**Table of minimum optical phonon frequency and Debye temperature for crystals of three elements**

For 17 crystals of three elements, the minimum optical phonon frequency and Debye temperature were calculated with GFN1-xTB using tblite 0.8.0, and the results are collected below. The mean atomic mass needs no calculation, since the formula alone fixes it.

| crystal | structure | min. optical phonon at Γ (cm⁻¹) | elastic Debye temperature (K) | mean atomic mass (u) |
|---|---|---|---|---|
| In8As5P3 | Pm | 17 | 204 | 87 |
| Si9GeSn6 | R3m | 18 | 189 | 65 |
| Ga6SbAs5 | Cm | 27 | 267 | 76 |
| Si7GeSn2 | Imm2 | 31 | 359 | 51 |
| Si5Sn2Pb | Cmm2 | 37 | 241 | 73 |
| HfTi3S8 | P-4m2 | 42 | 323 | 48 |
| Si3Ge5Sn2 | Imm2 | 43 | 302 | 68 |
| GaIn2P3 | P3m1 | 43 | 297 | 65 |
| Al7AsP6 | R3m | 44 | 457 | 32 |
| GaInP2 | R3m | 54 | 319 | 62 |
| Ga3AsP2 | P3m1 | 54 | 341 | 58 |
| Al5As4P | Cm | 59 | 346 | 47 |
| Ga3SbN4 | Pm | 64 | 339 | 48 |
| Al2AsP | P2_13 | 74 | 401 | 40 |
| Si4PbC5 | R3m | 79 | 673 | 38 |
| Co3PtSi4 | Pm | 95 | 420 | 61 |
| B6PN5 | Cm | 274 | 1554 | 14 |

The minimum optical phonon frequency ranges from 17 cm⁻¹ for In8As5P3 up to 274 cm⁻¹ for B6PN5. A higher minimum optical phonon frequency tends to come with a higher Debye temperature in this table. GaInP2 does not fit this tendency. Its minimum optical phonon frequency is higher than that of Si7GeSn2 (54 cm⁻¹ against 31 cm⁻¹), yet its Debye temperature is lower (319 K against 359 K).